### Crystals of four elements: volume per atom and band gap

VASP 6.6.1 calculations with r2SCAN gave the volume per atom and band gap of the 17 crystals of four elements in the table.

| crystal | volume per atom (Å³) | band gap (eV) |
|---|---|---|
| AlIn2SbN2 (P3m1) | 19.136 | 0.00 |
| TiTa7Al2C6 (P3m1) | 12.719 | 0.00 |
| W2SiGeO8 (C2/m) | 9.813 | 0.00 |
| Al3Mo3SiGe2 (C2) | 14.668 | 0.00 |
| ZrTiPt2Si2 (Pmn2_1) | 15.597 | 0.00 |
| Be2GeSnBi4 (I-4) | 29.509 | 0.00 |
| RbK2ScCl6 (Fm-3m) | 33.602 | 4.63 |
| Al8CuRuMo2 (Pmm2) | 17.709 | 0.00 |
| Ni5Ru3Si2Ge2 (P3m1) | 12.008 | 0.00 |
| Ba3Al3Si2Ge (R32) | 28.007 | 0.00 |
| MgFe4NiO8 (R3m) | 10.660 | 0.67 |
| ZnHgTeSe (R3m) | 28.964 | 0.00 |
| ZrWSi2Ge2 (C2) | 15.898 | 0.00 |
| YSc2InO6 (R3) | 12.646 | 4.30 |
| GaSnPbH (P3m1) | 21.450 | 0.00 |
| ScTaAlAs (Pmmn) | 19.247 | 0.00 |
| Mg4SnPbP4 (I-42m) | 21.537 | 0.00 |

A plot of band gap against volume per atom for these crystals would show scatter rather than a trend. Of all entries, RbK2ScCl6 reaches the largest volume per atom, 33.602 Å³, while W2SiGeO8 has the smallest volume per atom, 9.813 Å³.